### Computed volume per atom, bulk modulus, band gap and elastic constant C13 of crystals that contain phosphorus

Each row of the table is one of 8 crystals that contain phosphorus. The columns hold volume per atom, bulk modulus, band gap and elastic constant C13, and these were computed in the unnamed plane-wave code with HSE06.

| crystal | structure | volume per atom (Å³) | bulk modulus (GPa) | band gap (eV) | C13 (GPa) |
|---|---|---|---|---|---|
| Ta6As5P | P-62m | 16.92 | 196 | 0.00 | 153 |
| Sr2NiCuP2 | P-6m2 | 20.33 | 75 | 0.00 | 35 |
| Ga2CuPS2 | I-4m2 | 19.46 | 81 | 1.59 | 62 |
| AlB2SbP2 | P3m1 | 16.66 | 112 | 0.99 | 46 |
| Ga2CuPSe2 | I-4m2 | 21.55 | 72 | 1.28 | 55 |
| Al3CuP2S2 | P-4m2 | 19.59 | 85 | 2.27 | 65 |
| GaNi5P | P4/mmm | 11.23 | 203 | 0.00 | 140 |
| GaRh5P | P4/mmm | 13.75 | 247 | 0.00 | 202 |

Of all the crystals here, GaRh5P has the highest bulk modulus, with 247 GPa. The lowest bulk modulus is found for Ga2CuPSe2, with 72 GPa. Sorting the rows by volume per atom reveals a pattern. Crystals whose volume per atom is larger tend to have a bulk modulus that is lower, though not in every case. Ta6As5P and AlB2SbP2 go against this tendency. Ta6As5P has the larger volume per atom of the two (16.92 Å³ and 16.66 Å³), but its bulk modulus of 196 GPa is higher than that of AlB2SbP2, which is 112 GPa.

It is worth remembering that some of these crystals exist only on paper. Calculations of this kind cannot show whether all of them can be made.